## Table of mean nearest-neighbour distance, minimum optical phonon frequency, density and maximum zone-centre phonon frequency without LO shift: crystals that contain bismuth

This table holds mean nearest-neighbour distance, minimum optical phonon frequency, density and maximum zone-centre phonon frequency without LO shift of 9 crystals that contain bismuth, all worked out by calculation in CP2K 2026.2 with PBE+D3.

| crystal | structure | mean nearest-neighbour distance (Å) | min. optical phonon at Γ (cm⁻¹) | density (g/cm³) | max. phonon at Γ, no LO shift (cm⁻¹) |
|---|---|---|---|---|---|
| AlGaBi2 | P3m1 | 2.77 | 52 | 6.5 | 280.9 |
| BiSbTe3 | R3m | 3.09 | 46 | 7.0 | 157.3 |
| Bi4Sb | I4/mmm | 3.36 | 39 | 10.4 | 75.6 |
| SnBi4 | I4/mmm | 3.41 | 27 | 10.2 | 73.6 |
| Bi3Te2S | P-3m1 | 3.02 | 17 | 7.8 | 204.5 |
| Cd3Bi2S2Cl8 | C2/m | 2.63 | -26 | 4.6 | 340.5 |
| Bi4PBrO4 | C2/m | 2.44 | -37 | 8.5 | 467.2 |
| Bi4PIO4 | C2/m | 2.45 | -46 | 8.5 | 457.0 |
| Zn3Bi2S2Cl8 | C2/m | 2.56 | -59 | 4.4 | 389.7 |

The lowest minimum optical phonon frequency is that of Zn3Bi2S2Cl8, -59 cm⁻¹. The highest is that of AlGaBi2, 52 cm⁻¹. Broadly, as the maximum zone-centre phonon frequency without LO shift rises here, the minimum optical phonon frequency falls. AlGaBi2 goes against this. Its maximum zone-centre phonon frequency without LO shift is higher than that of SnBi4 (280.9 cm⁻¹ against 73.6 cm⁻¹), yet its minimum optical phonon frequency is higher (52 cm⁻¹ against 27 cm⁻¹). A further exception is Bi4PBrO4 against Zn3Bi2S2Cl8. Its maximum zone-centre phonon frequency without LO shift is higher, 467.2 cm⁻¹ to 389.7 cm⁻¹, but its minimum optical phonon frequency, -37 cm⁻¹, is higher than the -59 cm⁻¹ of Zn3Bi2S2Cl8. A negative frequency here stands for an imaginary mode. Its presence means the structure is unstable as given.